Calculated volume per atom, formation energy and density for crystals that contain palladium

For 9 crystals that contain palladium we calculated the volume per atom, formation energy and density with SevenNet-0 in SevenNet 0.13.0, and the results are gathered in the table below. Note on the columns: the mean atomic mass follows from the formula alone and does not depend on the calculations.

| crystal | structure | volume per atom (Å³) | formation energy (eV/atom) | density (g/cm³) | mean atomic mass (u) |
|---|---|---|---|---|---|
| Co3PdSi8 | Cmmm | 13.7 | -0.425 | 5.1 | 42.3 |
| CoPdRu2Si8 | R-3m | 14.7 | -0.397 | 5.6 | 49.3 |
| Co3PdSi2Ge2 | Pm | 13.2 | -0.420 | 7.6 | 60.6 |
| Ba2HgPdO4 | P4/mmm | 20.3 | -1.564 | 6.6 | 80.7 |
| Pd4SiGe | P-6m2 | 14.8 | -0.506 | 9.8 | 87.7 |
| PdPtSiGe | P2_1/m | 16.0 | -0.571 | 10.4 | 100.6 |
| PdPtTeS | Pmm2 | 23.0 | -0.339 | 8.3 | 115.3 |
| Pd3PtTe4 | P-3m1 | 22.4 | -0.365 | 9.5 | 128.1 |
| PdPtTe2 | P-3m1 | 22.4 | -0.345 | 10.3 | 139.2 |

Crystals with a larger volume per atom mostly have a higher mean atomic mass as well, although the trend is not strict. PdPtTeS and PdPtTe2 break the pattern: PdPtTeS has the larger volume per atom of the two (23.0 Å³ versus 22.4 Å³), and still its mean atomic mass (115.3 u) is lower than that of PdPtTe2 (139.2 u). Taken as a group, the 5 crystals that contain silicon have a mean volume per atom of 14.5 Å³, the others one of 22.0 Å³.